# Formation energy and mean nearest-neighbour distance in crystals that contain indium

For 6 crystals that contain indium I give here the formation energy and mean nearest-neighbour distance. The values come from my own calculations with PBE+D3(BJ)-ATM, run in the unnamed plane-wave code.

| crystal | formation energy (eV/atom) | mean nearest-neighbour distance (Å) |
|---|---|---|
| In2SeS (P-3m1) | -0.532 | 2.60 |
| AlGaIn2Se6 (P-6m2) | -0.463 | 2.57 |
| GaInSeS (P3m1) | -0.555 | 2.51 |
| AlGaIn2S6 (P-6m2) | -0.726 | 2.44 |
| ScInN2 (P4/mmm) | -0.843 | 2.28 |
| AlGaIn2O6 (P-6m2) | -2.030 | 1.97 |

On the whole, the mean nearest-neighbour distance is larger where the formation energy is higher. Compare AlGaIn2Se6 and In2SeS. Although the formation energy of AlGaIn2Se6 (-0.463 eV/atom) is higher than that of In2SeS (-0.532 eV/atom), the mean nearest-neighbour distance of AlGaIn2Se6 (2.57 Å) is smaller than that of In2SeS (2.60 Å). The largest mean nearest-neighbour distance in the table belongs to In2SeS (2.60 Å), the smallest to AlGaIn2O6 (1.97 Å).